For 14 crystals that contain vanadium, we calculated c-axis Drude plasma energy and mean nearest-neighbour distance with r2SCAN in the unnamed code. The results are in the table.

| crystal | structure | c-axis Drude plasma energy (eV) | mean nearest-neighbour distance (Å) |
|---|---|---|---|
| VWMoC | P3m1 | 1.58 | 2.3272 |
| VWPC | R3m | 3.09 | 2.1812 |
| HfNbVN3 | I4mm | 0.87 | 2.1073 |
| Zr2VC3 | P-3m1 | 4.04 | 2.2438 |
| NbVSi | P3m1 | 4.50 | 2.4488 |
| Ti2V2SiGe | P4mm | 2.93 | 2.5535 |
| TiVGe | I4/mmm | 3.49 | 2.5814 |
| TiVSi | P4/nmm | 2.75 | 2.4698 |
| VP | NiAs type | 3.49 | 2.3870 |
| VAu | P4/nmm | 3.02 | 2.6693 |
| VWC2 | R3m | 4.98 | 1.9701 |
| TiVMoC2 | R3m | 4.29 | 2.0856 |
| NbVCN | P3m1 | 4.33 | 2.1149 |
| Ta2V | I4/mmm | 6.05 | 2.7327 |

In this set, the mean nearest-neighbour distance does not follow the c-axis Drude plasma energy in any clear way. Of all crystals here, Ta2V has the highest c-axis Drude plasma energy (6.05 eV) and HfNbVN3 the lowest c-axis Drude plasma energy (0.87 eV).

These calculations do not show whether all of these crystals can be made. Some exist only on paper.